## Density, formation energy and volume per atom of crystals that contain silver

This screening covered 16 crystals that contain silver. Their density, formation energy and volume per atom were computed with PBE in VASP and are collected in the table. Keep in mind that the mean atomic mass is taken from the formula and is not an output of the calculations.

| crystal | density (g/cm³) | formation energy (eV/atom) | volume per atom (Å³) | mean atomic mass (u) |
|---|---|---|---|---|
| Al7Ag (R-3m) | 3.703 | −0.017 | 16.63 | 37.09 |
| RbAg3O2 (P-3m1) | 4.703 | −0.416 | 25.96 | 73.51 |
| AgP3 (Cu3Au type) | 5.113 | 0.759 | 16.30 | 50.20 |
| Mg4AgBi2Sb3 (Pm) | 5.607 | −0.093 | 29.27 | 98.83 |
| GaInAg2Te4 (Aem2) | 5.636 | −0.257 | 33.54 | 113.84 |
| NbInAg2O5 (P4mm) | 6.197 | −1.252 | 14.99 | 55.94 |
| Ag3BO3 (R-3c) | 6.310 | −0.922 | 14.38 | 54.63 |
| AlCuAg (P3m1) | 7.193 | −0.027 | 15.27 | 66.13 |
| La2AlAg5 (R-3m) | 7.664 | −0.238 | 22.86 | 105.52 |
| Zr2GaNi8Ag (R3m) | 8.675 | −0.399 | 13.23 | 69.13 |
| Co3CuAg2 (P3m1) | 9.342 | 0.261 | 13.51 | 76.01 |
| Ni3Ag3Sn2 (Pmm2) | 9.440 | 0.047 | 16.21 | 92.14 |
| Cu3AgAu2Sn2 (Amm2) | 11.116 | 0.014 | 17.36 | 116.23 |
| AgAuSn (R3m) | 11.179 | 0.015 | 20.97 | 141.18 |
| Co8Ag3Ir3 (P3m1) | 12.155 | 0.204 | 13.39 | 97.98 |
| Ag4Pt3Ir (P-6m2) | 15.380 | 0.090 | 16.32 | 151.12 |

The density ranges from 3.703 g/cm³ for Al7Ag to 15.380 g/cm³ for Ag4Pt3Ir. Sorting the table by density shows the mean atomic mass mostly increasing along with it.

Zr2GaNi8Ag goes against the trend when set beside Mg4AgBi2Sb3. Its density is higher, 8.675 g/cm³ against 5.607 g/cm³, while its mean atomic mass is lower, 69.13 u against 98.83 u. Mg4AgBi2Sb3 is less dense than Zr2GaNi8Ag even though its atoms are heavier. The reason is the volume per atom: 29.27 Å³ for Mg4AgBi2Sb3 against 13.23 Å³ for Zr2GaNi8Ag. Co3CuAg2 and GaInAg2Te4 also go against the tendency: Co3CuAg2 has the higher density (9.342 g/cm³ against 5.636 g/cm³), yet its mean atomic mass is lower than that of GaInAg2Te4 (76.01 u against 113.84 u). The heavier atoms of GaInAg2Te4 are more than offset by the space they occupy. With a volume per atom of 33.54 Å³, against 13.51 Å³ for Co3CuAg2, GaInAg2Te4 ends up the less dense of the two.